# Calculated elastic constant C13 and mean nearest-neighbour distance in crystals that contain silicon

Each row holds one of 11 crystals that contain silicon. The columns give elastic constant C13 and mean nearest-neighbour distance. The values come from calculations with PET-OMAD-S in UPET.

| crystal | structure | C13 (GPa) | mean nearest-neighbour distance (Å) |
|---|---|---|---|
| Ti3Si5C8 | P-4 | 151.36 | 1.921 |
| Ta2NbSi3C6 | P3m1 | 135.82 | 1.958 |
| La3Si2N3O4 | I-4m2 | 123.74 | 2.118 |
| Nb2SiC | R-3m | 156.69 | 2.315 |
| Si7Ge | P-4m2 | 61.13 | 2.359 |
| SiPb2C | P-4m2 | 50.02 | 2.427 |
| Si3Ge5Sn2 | R3m | 35.21 | 2.441 |
| CrSi2 | P6_222 | 121.52 | 2.454 |
| SiGe4Sn | I-4m2 | 45.64 | 2.474 |
| CaSi2 | I4_1/amd | 43.02 | 2.546 |
| HfAgSi2 | P4/nmm | 90.31 | 2.678 |

The elastic constant C13 ranges from 35.21 GPa for Si3Ge5Sn2 to 156.69 GPa for Nb2SiC. In most pairs of crystals, the one with the larger mean nearest-neighbour distance has the lower elastic constant C13. Compare HfAgSi2 with Si3Ge5Sn2. The mean nearest-neighbour distance of HfAgSi2 is larger: 2.678 Å against 2.441 Å. The elastic constant C13 of HfAgSi2 is higher: 90.31 GPa against 35.21 GPa. The tendency also fails for Nb2SiC and Ta2NbSi3C6. Nb2SiC has the larger mean nearest-neighbour distance, with 2.315 Å compared with 1.958 Å. Its elastic constant C13 of 156.69 GPa is nonetheless higher than the value of 135.82 GPa for Ta2NbSi3C6. The crystals SiPb2C and CrSi2 have nearly the same mean nearest-neighbour distance, 2.427 Å and 2.454 Å. Their elastic constant C13 differs clearly, with 50.02 GPa for SiPb2C and 121.52 GPa for CrSi2. In the table, 3 crystals contain germanium. Their mean elastic constant C13 is 47.33 GPa, against 109.06 GPa for the rest.